Table of minimum direct gap and effective electron mass for crystals that contain zinc

This table holds calculated minimum direct gap and effective electron mass for 10 crystals that contain zinc. The method is PW91, and the program is SIESTA 5.4.2. The crystal structures were relaxed beforehand with PBEsol, a different method from the one used here. The mean atomic mass is read off the formula. It is not an output of the calculations.

```json
[
  {"crystal": "Mg4ZnO5", "structure": "I4/mmm", "mean atomic mass (u)": 24, "minimum direct gap (eV)": 3.71, "electron mass (mₑ)": 0.337},
  {"crystal": "Mg4ZnO5", "structure": "R-3m", "mean atomic mass (u)": 24, "minimum direct gap (eV)": 3.55, "electron mass (mₑ)": 0.359},
  {"crystal": "Ca4ZnO5", "structure": "R-3m", "mean atomic mass (u)": 31, "minimum direct gap (eV)": 3.52, "electron mass (mₑ)": 0.551},
  {"crystal": "ScZnAlO4", "structure": "R3m", "mean atomic mass (u)": 29, "minimum direct gap (eV)": 3.47, "electron mass (mₑ)": 0.411},
  {"crystal": "MgZnSiO4", "structure": "Imma", "mean atomic mass (u)": 26, "minimum direct gap (eV)": 3.11, "electron mass (mₑ)": 0.342},
  {"crystal": "Mg2Zn3Se2S3", "structure": "R3m", "mean atomic mass (u)": 50, "minimum direct gap (eV)": 2.15, "electron mass (mₑ)": 0.177},
  {"crystal": "ScZnInO4", "structure": "R3m", "mean atomic mass (u)": 41, "minimum direct gap (eV)": 2.00, "electron mass (mₑ)": 0.266},
  {"crystal": "MgZnCd2S4", "structure": "P3m1", "mean atomic mass (u)": 55, "minimum direct gap (eV)": 1.73, "electron mass (mₑ)": 0.170},
  {"crystal": "K4ZnAsP", "structure": "R3m", "mean atomic mass (u)": 47, "minimum direct gap (eV)": 1.06, "electron mass (mₑ)": 0.252},
  {"crystal": "Lu2ZnS4", "structure": "spinel", "mean atomic mass (u)": 78, "minimum direct gap (eV)": 0.50, "electron mass (mₑ)": 0.207}
]
```

The minimum direct gap ranges from 0.50 eV for Lu2ZnS4 up to 3.71 eV for Mg4ZnO5 (I4/mmm). Crystals with a higher mean atomic mass mostly have a smaller minimum direct gap. Ca4ZnO5 and MgZnSiO4 go against this. Ca4ZnO5 has the higher mean atomic mass, 31 u to 26 u, while its minimum direct gap of 3.52 eV is larger than the 3.11 eV of MgZnSiO4. Mean minimum direct gap: 3.23 eV for the 6 crystals that contain oxygen, 1.36 eV for all others.